What follows is a table of 9 films with (10-10) faces. The band gap, electron affinity and ionisation energy in it were calculated at the r2SCAN+rVV10 level with VASP 6.6.1. Before these calculations, the structures had been relaxed with a different method, PBEsol.

| crystal | crystal structure | film | band gap (eV) | electron affinity (eV) | ionisation energy (eV) |
|---|---|---|---|---|---|
| LiBr(10-10) | wurtzite | 3.6 Å | 6.086 | 1.45 | 7.54 |
| MgO(10-10) | wurtzite | 14.3 Å | 3.444 | 2.25 | 5.70 |
| AlN(10-10) | wurtzite | 10.8 Å | 3.122 | 2.78 | 5.91 |
| GaN(10-10) | wurtzite | 5.5 Å | 2.230 | 3.75 | 5.98 |
| ScGaO3(10-10) | P6_3/mmc | 11.4 Å | 1.761 | 3.34 | 5.10 |
| SnC(10-10) | wurtzite | 15.4 Å, H-capped | 1.751 | 2.85 | 4.61 |
| Ge(10-10) | P6_3/mmc | 10.4 Å, H-capped | 0.944 | 3.51 | 4.45 |
| InN(10-10) | wurtzite | 6.1 Å | 0.760 | 4.55 | 5.31 |
| SiC(10-10) | NiAs type | 5.0 Å | 0.252 | 5.74 | 5.99 |

On the whole, band gap and electron affinity move in opposite directions here. Where the band gap is larger, the electron affinity is usually smaller. For GaN(10-10) and SnC(10-10), the band gap is 2.230 eV and 1.751 eV, and the electron affinity is 3.75 eV and 2.85 eV. Here the crystal with the larger band gap has the larger electron affinity, against the tendency. Of all the entries, SiC(10-10) has the smallest band gap (0.252 eV), while LiBr(10-10) has the largest (6.086 eV).